The minimum direct gaps of 12 crystals that contain oxygen follow. They were calculated with GPAW, using PBE+D3(BJ). The crystal structures were relaxed beforehand with a different method, LDA. The mean atomic mass is not a calculated result. It follows from the formula.

| crystal | structure | mean atomic mass (u) | minimum direct gap (eV) |
|---|---|---|---|
| GeO2 | rutile | 34.9 | 1.814 |
| LiLaSn2O6 | Pmm2 | 47.9 | 2.383 |
| KLaSn2O6 | P4/mmm | 51.1 | 2.441 |
| CaSnO3 | Amm2 | 41.4 | 2.627 |
| CaSnO3 | P4mm | 41.4 | 2.679 |
| CaSnO3 | R3m | 41.4 | 2.909 |
| CaSnO3 | cubic perovskite | 41.4 | 3.249 |
| Si2N2O | Cmc2_1 | 20.0 | 5.315 |
| SiO2 | C222_1 | 20.0 | 5.767 |
| SiO2 | P4_12_12 | 20.0 | 6.190 |
| SiO2 | P6_422 | 20.0 | 6.276 |
| SiO2 | P6_222 | 20.0 | 6.276 |

As a rule, the minimum direct gap is smaller where the mean atomic mass is higher. The rule is not strict. An exception: CaSnO3 (Amm2) has a higher mean atomic mass than GeO2 (41.4 u against 34.9 u). Its minimum direct gap is larger all the same (2.627 eV against 1.814 eV). Crystals that contain silicon: 5 entries, mean minimum direct gap 5.965 eV. All others: mean minimum direct gap 2.586 eV.